**Indium-doped crystals and their calculated gap between filled and empty levels, distance to the site's neighbours and change in volume per atom**

The table below contains 12 indium-doped crystals, together with their gap between filled and empty levels, distance to the site's neighbours and change in volume per atom as calculated in the unnamed plane-wave code with HSE06.

| crystal | crystal structure | defect | gap between filled and empty levels (eV) | mean distance to neighbours (Å) | change in volume (%) |
|---|---|---|---|---|---|
| ZnGeO3 | R3c | In-doped, cell of 40 atoms | 0.000 | 2.07 | 3.480 |
| MgAg2SnTe4 | I-42m | In-doped, cell of 40 atoms | 0.000 | 2.84 | 0.784 |
| Sc2Ge2O7 | C2/m | In-doped, cell of 33 atoms | 2.553 | 2.01 | 3.722 |
| Mg2CdHgTe4 | P3m1 | In-doped, cell of 32 atoms | 0.000 | 2.90 | 1.252 |
| ScVO4 | I4_1/a | In-doped, cell of 24 atoms | 2.347 | 2.08 | 6.528 |
| MgGeN2 | Pna2_1 | In-doped, cell of 32 atoms | 0.630 | 2.11 | 2.883 |
| LiTaO3 | R3c | In-doped, cell of 40 atoms | 1.183 | 2.11 | 1.819 |
| MgSe | rock salt | In-doped, cell of 54 atoms | 0.000 | 2.81 | 1.042 |
| Cu2ZnSnSe4 | I-42m | In-doped, cell of 40 atoms | 0.000 | 2.61 | 3.234 |
| GeSe2 | I-42d | In-doped, cell of 48 atoms | 0.000 | 2.59 | -0.013 |
| ZnHgSn2Sb4 | I-4 | In-doped, cell of 32 atoms | 0.000 | 2.82 | -0.538 |
| Ba2ZnAsN | P2_1/m | In-doped, cell of 40 atoms | 0.000 | 2.10 | 1.136 |

The distance to the site's neighbours ranges from 2.01 Å for In-doped Sc2Ge2O7 to 2.90 Å for In-doped Mg2CdHgTe4. As a general tendency, the distance to the site's neighbours is smaller where the change in volume per atom is larger. One exception concerns In-doped Mg2CdHgTe4 and In-doped GeSe2. The change in volume per atom is larger for In-doped Mg2CdHgTe4 (1.252 %) than for In-doped GeSe2 (-0.013 %), while the distance to the site's neighbours of In-doped Mg2CdHgTe4, at 2.90 Å, is larger than that of In-doped GeSe2, at 2.59 Å. The mean distance to the site's neighbours is 2.07 Å for the 4 crystals that contain oxygen and 2.60 Å for the others.